Calculated work function and density of states near the Fermi level of films with (010) faces

The table below lists the work function and density of states near the Fermi level of 13 films with (010) faces. All values were calculated with PBE in CP2K. Before these calculations, the structures were relaxed with a different method, PBEsol.

```
crystal         crystal structure                    film  work function (eV)  DOS within 0.2 eV of the Fermi level (states/eV per atom)
ZrRuSi2(010)               Pmc2_1                  21.2 Å               2.937                                                       0.58
TiSi(010)                    Cmmm                   4.1 Å               3.687                                                       0.51
InSn(010)                    C2/m                  10.1 Å               3.941                                                       0.52
ZrHfC2(010)                  Pmmn                   9.3 Å               3.996                                                       0.15
Ta2Nb2CN3(010)               C2/m                   4.5 Å               4.080                                                       0.66
AgMo(010)                  P2_1/m                  10.2 Å               4.496                                                       0.65
PdSi(010)                    Pnma                  13.8 Å               4.592                                                       0.34
Ni3Pd2Si5(010)                  –  8 Å, Pd at the surface               4.824                                                       0.24
Pt2Mo(010)                   Immm                   9.8 Å               4.876                                                       0.84
Pt2Te3Se(010)                  Cm                   6.0 Å               4.985                                                       0.44
NiPt5Si3(010)                Amm2                  11.3 Å               5.197                                                       0.27
Pt3Ge(010)                   C2/m                   7.8 Å               5.243                                                       0.69
RuGeO4(010)                  Cmmm                  12.7 Å               6.276                                                       0.51
```

The highest density of states near the Fermi level in the table belongs to Pt2Mo(010), with 0.84 states/eV per atom, and the lowest density of states near the Fermi level to ZrHfC2(010), with 0.15 states/eV per atom. For these crystals, the work function and the density of states near the Fermi level appear to vary independently of each other. Although the work function of Ni3Pd2Si5(010) (4.824 eV) is close to that of Pt2Mo(010) (4.876 eV), the two differ clearly in density of states near the Fermi level, with 0.24 states/eV per atom and 0.84 states/eV per atom.